## Computed distance to the site's neighbours, change in volume per atom and substitution energy across silicon-doped crystals

The table lists the distance to the site's neighbours, change in volume per atom and substitution energy of 9 silicon-doped crystals. All values were calculated with SevenNet-0 in SevenNet.

| crystal | crystal structure | defect | mean distance to neighbours (Å) | change in volume (%) | substitution energy (eV) |
|---|---|---|---|---|---|
| Al3Ga | Cmmm | Si-doped, cell of 32 atoms | 2.84 | -0.25 | 0.4 |
| GaRu3 | P6_3/mmc | Si-doped, cell of 24 atoms | 2.67 | -0.25 | -0.7 |
| ScPd3 | Cu3Au type | Si-doped, cell of 32 atoms | 2.78 | -0.50 | 0.0 |
| ThRu2Ge2 | I4/mmm | Si-doped, cell of 25 atoms | 2.43 | -0.53 | -0.6 |
| Ge5Sn3 | R3 | Si-doped, cell of 32 atoms | 2.51 | -0.55 | 0.2 |
| LiNbO3 | R3c | Si-doped, cell of 40 atoms | 1.84 | -1.18 | 1.4 |
| AlIn3B2Sb6 | C222 | Si-doped, cell of 24 atoms | 2.05 | -1.86 | 0.4 |
| AlIn | R-3m | Si-doped, cell of 32 atoms | 3.00 | -2.02 | 0.4 |
| TaAlO4 | Cmmm | Si-doped, cell of 24 atoms | 1.82 | -2.42 | 1.4 |

A higher substitution energy usually goes with a smaller change in volume per atom in this table. Compare Si-doped Al3Ga and Si-doped ThRu2Ge2. Si-doped Al3Ga has the higher substitution energy, 0.4 eV against -0.6 eV. Its change in volume per atom, -0.25 %, is still larger than the -0.53 % of Si-doped ThRu2Ge2. One more exception concerns Si-doped LiNbO3 and Si-doped AlIn. The substitution energy is 1.4 eV for Si-doped LiNbO3 and 0.4 eV for Si-doped AlIn, so it is higher for Si-doped LiNbO3. The change in volume per atom is -1.18 % for Si-doped LiNbO3 and -2.02 % for Si-doped AlIn. So Si-doped LiNbO3 has the larger change in volume per atom here as well. The defects are neutral. Their energies are for atoms exchanged with the pure elements.